Survey of surface energy and minimum direct gap in films that contain aluminium

For 12 films that contain aluminium, the surface energy and minimum direct gap were calculated with PBEsol in GPAW 26.7.0. The results follow.

```
crystal            crystal structure    film  surface energy (J/m²)  minimum direct gap (eV)
AlGa3Sb4(11-20)                 P3m1   6.5 Å                   0.53                     0.46
Al2Ga4Sb3As3(010)                 Cm  12.5 Å                   0.61                     0.60
Al2GaP3(010)                    Imm2   5.8 Å                   1.11                     0.63
AlBP2(11-20)                    P3m1  10.5 Å                   0.59                     0.92
AlInS3(11-20)                    R3c   6.3 Å                   0.56                     1.24
ScAlN2(110)                   P4/mmm   8.6 Å                   1.17                     1.28
AlInSbN(11-20)                  P3m1   3.9 Å                   0.25                     1.50
AlCuO2(100)                   Pna2_1  10.4 Å                   1.05                     1.57
AlGa3SbAs3(010)                   Cm   4.1 Å                   0.54                     1.60
Al5As4P(100)                    Imm2   4.0 Å                   0.70                     1.98
BaAl2Te4(100)                   I422   4.2 Å                   0.23                     2.13
AlH3(11-20)                     R-3c  11.0 Å                   0.71                     2.34
```

The largest minimum direct gap in the table belongs to AlH3(11-20) (2.34 eV), the smallest to AlGa3Sb4(11-20) (0.46 eV). No clear relation between surface energy and minimum direct gap is apparent in this table. The 4 crystals that contain gallium have a mean minimum direct gap of 0.82 eV, against 1.62 eV for the others.